**Distance to the site's neighbours and change in volume per atom of phosphorus-doped crystals**

For 11 phosphorus-doped crystals, the table gives the distance to the site's neighbours and change in volume per atom that r2SCAN calculations in the unnamed plane-wave code yield.

```
crystal  crystal structure                     defect  mean distance to neighbours (Å)  change in volume (%)
Ba2ZrO4             I4/mmm  P-doped, cell of 35 atoms                           2.5027                 5.016
CdHClO              P6_3mc  P-doped, cell of 32 atoms                           1.3964                 6.255
SiGe9                  I-4  P-doped, cell of 40 atoms                           2.4220                 1.043
Ga2O3                 C2/m  P-doped, cell of 40 atoms                           2.1502                 2.186
Ir3S8                  R-3  P-doped, cell of 33 atoms                           2.3085                −0.513
Sc2C             CdI2 type  P-doped, cell of 27 atoms                           2.4987                 3.038
Ga2TeS2             I4_1md  P-doped, cell of 30 atoms                           2.3347                 0.357
SiSn5                P-3m1  P-doped, cell of 36 atoms                           2.5580                −1.291
Y3BiO3                C2/m  P-doped, cell of 28 atoms                           2.6735                 3.987
Si4Ge3C              P-43m  P-doped, cell of 64 atoms                           2.3271                −0.414
PbSe2               I4/mcm  P-doped, cell of 24 atoms                           2.2663                −0.708
```

The distance to the site's neighbours does not follow the change in volume per atom in any clear way here. The mean change in volume per atom is 4.361 % among the 4 crystals that contain oxygen, compared with 0.216 % among the others.